**Effective electron mass, volume per atom and minimum direct gap for crystals of space group Amm2**

Each of the 11 crystals of space group Amm2 below appears with its effective electron mass, volume per atom and minimum direct gap, computed with PBEsol in VASP.

```
crystal     electron mass (mₑ)  volume per atom (Å³)  minimum direct gap (eV)
Al8Sb6AsP                 0.18                  27.2                     0.66
MgZn2CdO4                 0.17                  13.5                     0.66
ZnCdSn4O10                0.20                  13.7                     0.85
ZrHfGe2O8                 0.25                  10.5                     1.08
VPb2BiO6                  0.75                  16.7                     1.25
NbPb2BiO6                 0.54                  16.8                     1.74
TaPb2BiO6                 0.52                  16.6                     1.78
SrCa2Ti3O9                0.65                  11.6                     2.30
ZrHfSi2O8                 0.40                  11.1                     3.09
Ca2TiSnO6                 1.28                  12.5                     3.52
NaLiB2Cl8                 0.48                  23.1                     5.66
```

In general, a larger minimum direct gap goes with a larger effective electron mass in this table, though not in every case. One case against the tendency: ZrHfSi2O8, with a larger minimum direct gap than VPb2BiO6 (3.09 eV against 1.25 eV), has an effective electron mass of 0.40 mₑ, which is smaller than the 0.75 mₑ of VPb2BiO6. At 1.28 mₑ, the effective electron mass of Ca2TiSnO6 is the largest in the table, while MgZn2CdO4 has the smallest, 0.17 mₑ.